## Minimum direct gaps of crystals of space group P3m1

Here we give the minimum direct gaps for 7 crystals of space group P3m1. These are calculated values, obtained with PBE in ABINIT 10.8.3. The atomic positions and cell shapes had already been relaxed with rev-vdW-DF2, not with the method used for these calculations. The mean atomic mass column needs no calculation, since it is fixed by the formula of each crystal.

```
crystal     mean atomic mass (u)  minimum direct gap (eV)
W3MoTe4Se4                 122.8                    0.569
LaGe2SbTe5                 116.0                    0.676
YGe2SbTe5                  110.4                    0.538
Mo2Te3Se                   108.9                    0.804
WMoTeSe3                   107.4                    0.872
W2Se3S                     106.1                    1.242
ScGe2SbTe5                 105.6                    0.398
```

At the two ends of the minimum direct gap range stand W2Se3S, at the top with 1.242 eV, and ScGe2SbTe5, at the bottom with 0.398 eV. The minimum direct gap and the mean atomic mass appear to vary independently here. Down the group, the minimum direct gap rises at each step: ScGe2SbTe5 0.398 eV, YGe2SbTe5 0.538 eV, LaGe2SbTe5 0.676 eV. The 4 crystals that contain selenium have a mean minimum direct gap of 0.872 eV, compared with 0.537 eV for the rest.